Using VASP with r2SCAN, the band gap on the k-point mesh and net spin moment per atom were computed for 7 crystals of space group R32. The table below summarises the results. The crystal structures had been relaxed with PBE+U before these calculations were made. Gaps under 0.1 eV are given as zero. The mean atomic mass did not come from the calculations. It was obtained directly from the formula of each crystal.

```
crystal      mean atomic mass (u)  gap on the k-point mesh (eV)  net moment per atom (μB)
Ca7MnPt2O12                 41.71                          2.09                       0.2
Ca7FePt2O12                 41.75                          0.49                       0.2
ScMn3B4O12                  22.25                          0.00                       0.6
Ca6Mn3FeO12                 29.69                          0.83                       0.2
SrFe2Bi2O7                  60.77                          2.71                       0.0
BaNi2Bi2O7                  65.39                          1.45                       0.0
Sr7MnIr2O12                 56.58                          0.00                       0.3
```

The net spin moment per atom and the band gap on the k-point mesh generally moved in opposite directions: a larger net spin moment per atom mostly went with a smaller band gap on the k-point mesh. Compared with BaNi2Bi2O7, Ca7MnPt2O12 had a larger net spin moment per atom, 0.2 μB against 0.0 μB, and yet a larger band gap on the k-point mesh, 2.09 eV against 1.45 eV, contrary to the tendency.